The mean nearest-neighbour distance, density and formation energy of 11 crystals of four elements are listed below. They were computed with the unnamed code, using PBE.

```
crystal             mean nearest-neighbour distance (Å)  density (g/cm³)  formation energy (eV/atom)
HfTi2VO8 (Cmm2)                                  1.9290             5.67                       -2.90
KHf2TiO6 (C2/m)                                  2.0697             5.78                       -2.90
SrHf2SnO6 (Amm2)                                 2.1162             7.54                       -2.87
MgSi2SnO7 (C2)                                   1.7165             4.04                       -2.45
Y2Sc3GaN6 (R3)                                   2.0963             4.44                       -1.40
Hf2TiCrN4 (P2/m)                                 2.1715            10.12                       -1.32
Zr2Hf4C5N (C2)                                   2.3185            10.66                       -1.12
TiNbAl2Ru4 (R-3m)                                2.6372             8.60                       -0.70
Tl2SnPbI6 (P4/mmm)                               3.3655             4.98                       -0.62
Co3PtSiGe (Pm)                                   2.3619            10.65                       -0.28
CaAg2IN (P4/mmm)                                 2.5067             6.34                       -0.21
```

In most cases, a larger mean nearest-neighbour distance goes with a higher formation energy. KHf2TiO6 and MgSi2SnO7 go against this tendency. The mean nearest-neighbour distance of KHf2TiO6 is larger, 2.0697 Å against 1.7165 Å. Yet its formation energy is lower, -2.90 eV/atom against -2.45 eV/atom. The formation energy averages -2.78 eV/atom over the 4 crystals that contain oxygen. Over the rest it averages -0.81 eV/atom. The mean nearest-neighbour distance is almost equal for KHf2TiO6 (2.0697 Å) and Y2Sc3GaN6 (2.0963 Å). The formation energy, however, is -2.90 eV/atom for KHf2TiO6 and -1.40 eV/atom for Y2Sc3GaN6.